For 6 sulfur-doped crystals, change in volume per atom, distance to the site's neighbours and density of states near the Fermi level were calculated with the unnamed code at the PBEsol level, and the results are collected below.

| crystal | crystal structure | defect | change in volume (%) | mean distance to neighbours (Å) | DOS within 0.4 eV of the Fermi level (states/eV per atom) |
|---|---|---|---|---|---|
| CaCuO2 | P4/mmm | S-doped, cell of 32 atoms | 4.4 | 2.08 | 0.2 |
| RuO2 | P4_2/mnm | S-doped, cell of 24 atoms | 3.8 | 2.13 | 0.6 |
| Ba2CuO3 | Immm | S-doped, cell of 30 atoms | 4.0 | 2.24 | 0.1 |
| Ta2CN | Cmc2_1 | S-doped, cell of 32 atoms | 2.6 | 2.37 | 0.5 |
| Hf2TiN3 | P2_1/m | S-doped, cell of 24 atoms | 4.0 | 2.41 | 0.4 |
| InP | rock salt | S-doped, cell of 32 atoms | 0.2 | 2.76 | 0.5 |

Where the density of states near the Fermi level is higher, the change in volume per atom is usually smaller. The trend does not hold for S-doped RuO2 and S-doped InP. Although S-doped RuO2 has the higher density of states near the Fermi level (0.6 states/eV per atom against 0.5 states/eV per atom), its change in volume per atom is larger: 3.8 % against 0.2 %. Among these crystals, S-doped RuO2 has the highest density of states near the Fermi level (0.6 states/eV per atom) and S-doped Ba2CuO3 the lowest (0.1 states/eV per atom). On average, the density of states near the Fermi level comes to 0.3 states/eV per atom for the 3 crystals that contain oxygen, against 0.5 states/eV per atom for the rest.